### Volume per atom and density of crystals that contain tellurium

For 11 crystals that contain tellurium, we calculated volume per atom and density with LDA in VASP. The results are in the table. The mean atomic mass was not computed. It is taken from each formula.

| crystal | volume per atom (Å³) | density (g/cm³) | mean atomic mass (u) |
|---|---|---|---|
| CeTe (zinc blende) | 42.926 | 5.178 | 134 |
| InSbTe3 (Amm2) | 31.586 | 6.512 | 124 |
| Pb4Te3S (Pm-3m) | 30.861 | 8.365 | 155 |
| ScGeBiTe4 (I-4m2) | 30.106 | 6.595 | 120 |
| Ge2Sb2Te5 (Cm) | 29.346 | 6.456 | 114 |
| Sn2TeSe (P4/mmm) | 28.076 | 6.565 | 111 |
| Zn4CdTe3Se2 (Cm) | 25.979 | 5.846 | 91 |
| GeTe (NiAs type) | 25.844 | 6.433 | 100 |
| TiTeS (P6_3mc) | 21.892 | 5.247 | 69 |
| Mg3TeC (Pm-3m) | 17.250 | 4.092 | 43 |
| Li2TeH2O (Pm) | 12.380 | 3.565 | 27 |

Across the table, the density ranges from 3.565 g/cm³ for Li2TeH2O to 8.365 g/cm³ for Pb4Te3S. Crystals with a higher density mostly have a higher mean atomic mass as well. Compare Sn2TeSe and CeTe. Sn2TeSe has a higher density (6.565 g/cm³, against 5.178 g/cm³ for CeTe), but a lower mean atomic mass (111 u, against 134 u). CeTe is less dense than Sn2TeSe even with heavier atoms. Each atom takes up 42.926 Å³, against 28.076 Å³ in Sn2TeSe. Density is the mean atomic mass over the volume per atom, so the extra room decides it. With 5.178 g/cm³ and 5.247 g/cm³, CeTe and TiTeS are nearly equal in density. Their mean atomic mass is not: 134 u versus 69 u.